Crystals of space group F222: volume per atom and density

The values below are calculated, not measured. They give the volume per atom and density of 10 crystals of space group F222, from MACE-MPA-0 runs in MACE. The mean atomic mass comes from the formula alone, not from the calculations.

\begin{tabular}{lrrr}
\hline
crystal & volume per atom (Å³) & density (g/cm³) & mean atomic mass (u) \\
\hline
Na4SeSO8 & 14.040 & 2.80 & 24 \\
TiVSi4 & 13.220 & 4.42 & 35 \\
TiNbSi4 & 14.496 & 4.83 & 42 \\
NbAl4Mo & 16.009 & 5.13 & 49 \\
TiVSi2Ge2 & 14.327 & 5.80 & 50 \\
TiNbSi2Ge2 & 15.301 & 6.19 & 57 \\
SrYPd4C4 & 14.536 & 7.43 & 65 \\
TiTaSi2Ge2 & 15.225 & 7.82 & 72 \\
TaSiGe & 15.351 & 10.16 & 94 \\
GaIn3Te2Se2 & 30.519 & 5.63 & 103 \\
\hline
\end{tabular}

The density ranges from 2.80 g/cm³ for Na4SeSO8 to 10.16 g/cm³ for TaSiGe. As a rule, the mean atomic mass is higher where the density is higher. The rule does not always hold. Among the departures from this tendency is SrYPd4C4. Its density of 7.43 g/cm³ exceeds the 5.63 g/cm³ of GaIn3Te2Se2, whereas its mean atomic mass (65 u) is lower than the 103 u found for GaIn3Te2Se2. GaIn3Te2Se2 is less dense than SrYPd4C4 because its atoms take up more room. The volume per atom is 30.519 Å³ for GaIn3Te2Se2 and 14.536 Å³ for SrYPd4C4. This is enough to outweigh the heavier atoms of GaIn3Te2Se2, since density is mass per atom over volume per atom. The density averages 7.49 g/cm³ over the 4 crystals that contain germanium. Over the other crystals it averages 5.04 g/cm³.